Results for films that contain arsenic: band gap and ionisation energy

The table lists band gap and ionisation energy for 12 films that contain arsenic, calculated with HSE06 in VASP 6.6.1. Geometries come from an earlier relaxation with PBE.

| crystal | crystal structure | film | band gap (eV) | ionisation energy (eV) |
|---|---|---|---|---|
| Al3SbAs2(100) | I-4m2 | 6.3 Å | 0.541 | 5.40 |
| Al4SbAs3(11-20) | R3m | 10.4 Å | 1.171 | 5.46 |
| AlBAs2(11-20) | R3m | 7.4 Å | 1.392 | 5.54 |
| AlGa2As3(11-20) | P3m1 | 10.2 Å | 1.451 | 5.51 |
| AlIn2AsP2(010) | Imm2 | 12.4 Å | 1.934 | 5.61 |
| GaIn2SbAs2(11-20) | P3m1 | 4.4 Å | 1.937 | 5.42 |
| Ga2InSbAs2(11-20) | P3m1 | 4.3 Å | 1.946 | 5.46 |
| Al5As2P3(100) | – | 8 Å, As at the surface | 2.049 | 6.09 |
| AlIn4As5(010) | Cm | 4.3 Å | 2.302 | 5.62 |
| Al2BAs3(11-20) | P3m1 | 3.8 Å | 2.310 | 5.94 |
| In3AsP2(100) | I-4m2 | 4.3 Å | 2.373 | 5.65 |
| Al3AsP2(11-20) | P3m1 | 3.9 Å | 2.926 | 6.39 |

The band gap ranges from 0.541 eV for Al3SbAs2(100) to 2.926 eV for Al3AsP2(11-20). In most cases a higher ionisation energy comes with a larger band gap. AlBAs2(11-20) and GaIn2SbAs2(11-20) run against this: AlBAs2(11-20) has the higher ionisation energy (5.54 eV against 5.42 eV), yet its band gap is smaller, 1.392 eV against 1.937 eV. Ga2InSbAs2(11-20) and AlIn2AsP2(010) give one more exception. Although the ionisation energy of AlIn2AsP2(010) is higher (5.61 eV compared with 5.46 eV), the band gap of AlIn2AsP2(010) is smaller: 1.934 eV compared with 1.946 eV for Ga2InSbAs2(11-20).